### Table of distance to the site's neighbours, maximum gap near the Fermi level and substitution energy for magnesium-doped crystals

Using the unnamed code and r2SCAN+rVV10, we calculated the distance to the site's neighbours, maximum gap near the Fermi level and substitution energy for 7 magnesium-doped crystals, and the table shows the results.

```
crystal     crystal structure                      defect  mean distance to neighbours (Å)  max. gap near the Fermi level (eV)  substitution energy (eV)
MoSe2                P6_3/mmc  Mg-doped, cell of 24 atoms                            2.605                                 0.4                      3.05
Bi4Sb2Te8S               C2/m  Mg-doped, cell of 30 atoms                            2.911                                 0.7                     -1.16
Hf3N4                   I-43d  Mg-doped, cell of 56 atoms                            2.362                                 1.5                      4.69
ScAl2In3N6               P31m  Mg-doped, cell of 36 atoms                            2.060                                 1.9                     -0.03
Ga2In6As7P                 Pm  Mg-doped, cell of 32 atoms                            2.575                                 0.5                      0.21
PbTiO3                   P4mm  Mg-doped, cell of 40 atoms                            2.026                                 2.2                      5.73
Ga3InP4                  Amm2  Mg-doped, cell of 32 atoms                            2.454                                 1.4                      0.33
```

Mg-doped Bi4Sb2Te8S has the largest distance to the site's neighbours in the table, at 2.911 Å, and Mg-doped PbTiO3 the smallest, at 2.026 Å. Crystals with a larger distance to the site's neighbours tend to have a smaller maximum gap near the Fermi level, though not in every case. Not every crystal fits. Mg-doped Bi4Sb2Te8S has a distance to the site's neighbours of 2.911 Å and Mg-doped MoSe2 one of 2.605 Å, so the distance to the site's neighbours of Mg-doped Bi4Sb2Te8S is larger. Yet the maximum gap near the Fermi level of Mg-doped Bi4Sb2Te8S is larger: 0.7 eV against 0.4 eV. The defects here are neutral, and their energies refer to atoms exchanged with the pure elements.